## The formation energy, volume per atom and net spin moment per atom of crystals of space group P-6m2

The calculations cover 15 crystals of space group P-6m2. They were run with PBE in VASP. The table collects the resulting formation energy, volume per atom and net spin moment per atom. The mean atomic mass follows from the formula, not from the calculations.

| crystal | formation energy (eV/atom) | mean atomic mass (u) | volume per atom (Å³) | net moment per atom (μB) |
|---|---|---|---|---|
| Ag4PtIr3 | 0.28 | 150.40 | 16.1 | 0.127 |
| Gd2Se2S | −1.71 | 100.90 | 31.1 | 2.800 |
| Ba4In13Ni9 | −0.22 | 98.85 | 22.1 | 0.000 |
| FeNi2Pt | −0.01 | 92.08 | 12.6 | 1.058 |
| Mn2BiCl | 0.11 | 88.58 | 23.8 | 0.000 |
| Fe3Cu3Sn2 | 0.08 | 74.45 | 14.3 | 0.874 |
| Co5CuRu | 0.11 | 65.61 | 11.5 | 1.047 |
| Sc2GaFe12Ge11 | −0.30 | 62.64 | 13.7 | 0.000 |
| Co3Ni2Cu3 | 0.34 | 60.60 | 12.3 | 0.800 |
| MgCo6As3P | −0.40 | 57.60 | 12.5 | 0.000 |
| Zr2TiCr12Fe | 0.42 | 56.88 | 13.6 | 0.031 |
| TaMnZnAl9 | −0.01 | 45.34 | 16.4 | 0.146 |
| NbCrN2 | −0.69 | 43.23 | 9.7 | 0.177 |
| BaCaV2O6 | −2.55 | 37.53 | 13.1 | 0.049 |
| CrFeC2 | 0.25 | 32.97 | 9.6 | 0.520 |

The volume per atom does not follow the net spin moment per atom in any clear way. Neither rises nor falls with the other.